## Results for maximum atomic spin moments of crystals that contain oxygen

This table contains 10 crystals that contain oxygen. Their maximum atomic spin moments were computed in GPAW with PBE+U. Relaxation of the crystal structures was carried out earlier with PBEsol. The mean atomic mass in the table is not a result of the calculations but follows from the formula.

| crystal | structure | max. spin moment of an atom (μB) | mean atomic mass (u) |
|---|---|---|---|
| CoO | rock salt | 2.7 | 37.47 |
| NbVO4 | Pmn2_1 | 1.8 | 34.64 |
| Ta2CoO6 | P4_2/mnm | 2.7 | 57.43 |
| VO2 | P4_2/mnm | 1.2 | 27.65 |
| La2AlFeO6 | R-3 | 4.2 | 45.66 |
| Hf2NbVO8 | Pmm2 | 1.9 | 52.40 |
| MnFeO3 | R3c | 4.2 | 31.76 |
| Ti4MnFeO8 | F-43m | 4.4 | 30.73 |
| Sr2FeCoO6 | P4/mmm | 3.6 | 38.60 |
| InFeH2O4 | Amm2 | 4.2 | 29.58 |

The values show no evident connection between the maximum atomic spin moment and the mean atomic mass. For Ti4MnFeO8 a maximum atomic spin moment of 4.4 μB was obtained, the largest in the set, and for VO2 one of 1.2 μB, the smallest.